**Table of volume per atom and minimum direct gap for crystals that contain lithium**

This table gives volume per atom and minimum direct gap for 10 crystals that contain lithium. The values are not measured. They were calculated with PBEsol, using GPAW 26.7.0.

<table>
<tr><th>crystal</th><th>volume per atom (Å³)</th><th>minimum direct gap (eV)</th></tr>
<tr><td>LiMgHBr2 (P2/m)</td><td>19.8</td><td>4.01</td></tr>
<tr><td>LiInSe2 (R-3m)</td><td>21.1</td><td>1.04</td></tr>
<tr><td>Li2MgSnS4 (Pc)</td><td>22.1</td><td>2.48</td></tr>
<tr><td>LiNbCl6 (R-3)</td><td>22.9</td><td>2.16</td></tr>
<tr><td>LiAgCl2 (R3m)</td><td>22.9</td><td>2.19</td></tr>
<tr><td>LiMgSb (P6_3mc)</td><td>23.6</td><td>1.34</td></tr>
<tr><td>LiGaTeS (Aem2)</td><td>24.6</td><td>0.93</td></tr>
<tr><td>CsLi2Cl3 (Cmcm)</td><td>25.9</td><td>5.42</td></tr>
<tr><td>Cs2LiBiCl6 (P4/mmm)</td><td>30.8</td><td>1.30</td></tr>
<tr><td>LiInTe2 (I-42d)</td><td>32.4</td><td>1.48</td></tr>
</table>

Knowing the volume per atom of a crystal in this table does not tell us much about its minimum direct gap. LiInTe2 has the largest volume per atom, 32.4 Å³. LiMgHBr2 has the smallest, 19.8 Å³. If we take the 3 crystals that contain magnesium, their average volume per atom is 21.8 Å³. The remaining crystals average 25.8 Å³.